Calculations with PBEsol in the unnamed code give the c-axis phonon-limited resistivity at 300 K, minimum optical phonon frequency and volume per atom of the 9 crystals that contain tantalum listed below.

| crystal | structure | c-axis phonon-limited resistivity at 300 K (μΩ cm) | min. optical phonon at Γ (cm⁻¹) | volume per atom (Å³) |
|---|---|---|---|---|
| Ta2Mo2CN | I-4m2 | 27.7 | 147.27 | 12.6 |
| TiTaV2Ge2 | P4mm | 40.0 | 94.56 | 14.8 |
| TaAl3Ni2 | P4/mmm | 14.9 | 107.60 | 13.2 |
| TaMoC2 | P-6m2 | 62.4 | 160.64 | 10.7 |
| TaNb2MoC2 | P3m1 | 21.8 | 79.68 | 13.4 |
| TiTa3Al2C2 | P3m1 | 63.5 | 68.50 | 14.0 |
| TaMoAsC | P3m1 | 42.7 | 152.76 | 13.3 |
| TaNb7 | I4/mmm | 20.1 | 100.12 | 17.5 |
| Ta3WC2 | P3m1 | 13.9 | 73.60 | 13.3 |

No clear connection between the minimum optical phonon frequency and the c-axis phonon-limited resistivity at 300 K appears among these crystals.